Mean nearest-neighbour distance, density of states near the Fermi level, formation energy and band gap of crystals of four elements

Calculated mean nearest-neighbour distance, density of states near the Fermi level, formation energy and band gap of 11 crystals of four elements. Method r2SCAN, program VASP 6.6.1.

\begin{tabular}{lrrrrr}
\hline
crystal & structure & mean nearest-neighbour distance (Å) & DOS within 0.2 eV of the Fermi level (states/eV per atom) & formation energy (eV/atom) & band gap (eV) \\
\hline
Zr3HfC3N & R3m & 2.3071 & 0.157 & -1.369 & 0.00 \\
PdPt5SiGe2 & Amm2 & 2.4867 & 0.213 & -0.521 & 0.00 \\
HfPtP2Cl2 & P2/m & 2.3740 & 0.236 & -0.578 & 0.00 \\
La2TiFeO6 & Fm-3m & 2.1108 & 0.252 & -3.190 & 0.00 \\
TaNbCN & R3m & 2.1888 & 0.266 & -0.969 & 0.00 \\
Hf2TiCN2 & Imm2 & 2.2089 & 0.305 & -1.738 & 0.00 \\
HfTiSi3Ge & C2 & 2.6035 & 0.325 & -0.440 & 0.00 \\
ZrTiNbN3 & I4mm & 2.1412 & 0.398 & -1.681 & 0.00 \\
La3Zr3In2C2 & P-4m2 & 2.5867 & 0.522 & -0.438 & 0.00 \\
HfCoPdSi2 & Cmme & 2.3910 & 0.533 & -0.677 & 0.00 \\
TiAl3Co3Mo & R-3m & 2.6132 & 0.677 & -0.215 & 0.00 \\
\hline
\end{tabular}

Where mean nearest-neighbour distance is larger, formation energy is mostly higher as well. For Zr3HfC3N the mean nearest-neighbour distance is larger than for TaNbCN (2.3071 Å, 2.1888 Å), but the formation energy is lower (-1.369 eV/atom, -0.969 eV/atom). Of all entries, TiAl3Co3Mo has the highest formation energy and La2TiFeO6 the lowest formation energy, with -0.215 eV/atom and -3.190 eV/atom.